# On the volume per atom, formation energy and density of crystals of space group Cm

LDA calculations in VASP 6.6.1 give the volume per atom, formation energy and density shown below for 12 crystals of space group Cm.

| crystal | volume per atom (Å³) | formation energy (eV/atom) | density (g/cm³) |
|---|---|---|---|
| ZnCd3O4 | 14.53 | -1.3084 | 6.667 |
| GaB2AsN2 | 9.81 | -0.3937 | 5.480 |
| Al3B3As2N4 | 13.62 | -0.5184 | 3.244 |
| AlGaB3P3N2 | 11.76 | -0.3773 | 3.532 |
| SiGe2Sn | 24.02 | 0.0497 | 5.047 |
| SiSn | 26.29 | 0.1274 | 4.636 |
| TaNbWAsP2 | 15.42 | -0.7374 | 10.668 |
| SiGePb2O6 | 13.95 | -1.7978 | 7.273 |
| Ge2Sb2Se5 | 24.57 | -0.2081 | 5.883 |
| WSiSn | 16.13 | 0.0822 | 11.344 |
| Ge2Sb2Se3S2 | 23.52 | -0.2451 | 5.412 |
| Al3B5As8 | 16.94 | 0.0632 | 4.499 |

Of all entries, SiSn has the largest volume per atom, at 26.29 Å³, and GaB2AsN2 the smallest, at 9.81 Å³. Where the formation energy is higher, the volume per atom is usually larger too. One case against the tendency is GaB2AsN2 versus ZnCd3O4: formation energy -0.3937 eV/atom against -1.3084 eV/atom, but volume per atom 9.81 Å³ against 14.53 Å³, so the volume per atom of GaB2AsN2 is smaller. AlGaB3P3N2 is another exception: its formation energy is higher than that of TaNbWAsP2 (-0.3773 eV/atom against -0.7374 eV/atom), yet its volume per atom is smaller (11.76 Å³ against 15.42 Å³).

The densities are probably slightly too high, as LDA usually gives volumes slightly smaller than measured.